Calculated maximum shift of a host atom and defect formation energy of copper interstitials

The table lists the maximum shift of a host atom and defect formation energy of 11 copper interstitials, calculated with MACE-MPA-0 in MACE.

| crystal | crystal structure | defect | max. shift of a host atom (Å) | defect formation energy (eV) |
|---|---|---|---|---|
| Pb7TeSeS5 | R3m | Cu interstitial, cell of 43 atoms | 0.2 | 0.657 |
| SnTe | rock salt | Cu interstitial, cell of 33 atoms | 0.2 | 0.699 |
| SnSe | rock salt | Cu interstitial, cell of 33 atoms | 0.2 | 0.822 |
| KH | rock salt | Cu interstitial, cell of 33 atoms | 0.7 | 1.195 |
| Si3Ge | P-4m2 | Cu interstitial, cell of 33 atoms | 0.0 | 1.216 |
| GaIn3P4 | P-4m2 | Cu interstitial, +1.6% biaxial strain in the (001) plane, cell of 33 atoms | 0.1 | 1.264 |
| MoSiC2 | P6_3mc | Cu interstitial, cell of 33 atoms | 0.9 | 1.413 |
| Ge | diamond | Cu interstitial, cell of 33 atoms | 0.1 | 1.599 |
| PbCl2 | fluorite | Cu interstitial, cell of 25 atoms | 0.7 | 1.968 |
| Si2N2O | Cmc2_1 | Cu interstitial, cell of 31 atoms | 0.2 | 2.721 |
| Zr2HfTiO8 | I-4 | Cu interstitial, cell of 25 atoms | 0.2 | 3.774 |

Sorting by the maximum shift of a host atom does not bring the defect formation energy into any recognizable order. The defect energies refer to neutral defects and to exchange of atoms with the pure elements.